The maximum gap near the Fermi level and change in volume per atom in this table came from PBE calculations run in VASP, one for each of the 11 point defects in crystals that contain chlorine.

```
crystal       crystal structure                                               defect  max. gap near the Fermi level (eV)  change in volume (%)
RbKCl2                   P4/mmm                                               25% Sr                                 3.1                   8.3
GdCl3                    P6_3/m                                             16.7% Sr                                 2.0                   4.2
CuCl                zinc blende                           Te-doped, cell of 32 atoms                                 0.6                   2.5
RbCl                       R-3m      6.25% Ba, +1% biaxial strain in the (111) plane                                 4.5                   2.3
Cs2Au2Br3Cl3               Fmm2                            I-doped, cell of 30 atoms                                 1.3                   1.3
AgCl                  rock salt                                              6.25% S                                 0.8                   0.9
K5Br2Cl3                   C2/m                                              11.1% S                                 3.2                   0.6
Ag2BrCl                    R-3m   12.5% Zn, −1.5% biaxial strain in the (0001) plane                                 0.2                  -0.1
Na6BrCl5                   Cmmm                           Li-doped, cell of 24 atoms                                 4.8                  -1.9
InAgPCl                      Cm  11.1% Mg, +4.5% biaxial strain in the (10-10) plane                                 0.6                  -2.2
PbICl                      Pnma                            S-doped, cell of 24 atoms                                 2.5                  -3.1
```

Li-doped Na6BrCl5 stood out with the largest maximum gap near the Fermi level of the set, 4.8 eV, and Ag2BrCl with 12.5% Zn with the smallest maximum gap near the Fermi level, 0.2 eV. Put side by side, change in volume per atom and maximum gap near the Fermi level showed no clear relation for these crystals. Among the 3 crystals that contain silver, the average maximum gap near the Fermi level was 0.5 eV, against 2.8 eV among all the others.